**Gap between filled and empty levels and defect formation energy of point defects in crystals that contain aluminium**

This section looks at 8 point defects in crystals that contain aluminium. For each of them, the gap between filled and empty levels and defect formation energy were calculated with PBEsol, using GPAW.

```
crystal      crystal structure                                             defect  gap between filled and empty levels (eV)  defect formation energy (eV)
Sc2AlInN4                 P3m1                Sc-on-Al antisite, cell of 32 atoms                                      1.82                          −1.4
AlInAsP                     Cc                       As vacancy, cell of 31 atoms                                      0.00                           3.1
Al3In3AsP5                P3m1                  As interstitial, cell of 37 atoms                                      0.00                           2.4
AlInSbAs                  P3m1                       In vacancy, cell of 35 atoms                                      0.00                           3.1
Al2In4SbAs5                 Cm  Sb-on-As antisite (site 4 of 5), cell of 36 atoms                                      0.14                           0.5
Al4As3P                   Amm2   P-on-As antisite (site 2 of 2), cell of 64 atoms                                      1.18                          −0.3
Al2Ga5As7                  R3m         Ga vacancy (site 4 of 5), cell of 41 atoms                                      0.00                           3.2
AlInSbP                   P3m1                Al-on-In antisite, cell of 36 atoms                                      0.03                          −0.3
```

Crystals with a larger gap between filled and empty levels mostly have a lower defect formation energy, although this is a tendency and not a strict rule. The Sb-on-As antisite in Al2In4SbAs5 departs from this tendency: its gap between filled and empty levels is larger than that of the Al-on-In antisite in AlInSbP (0.14 eV against 0.03 eV), yet its defect formation energy is higher (0.5 eV against −0.3 eV). All defects considered here are neutral. Their energies refer to atoms exchanged with the pure elements.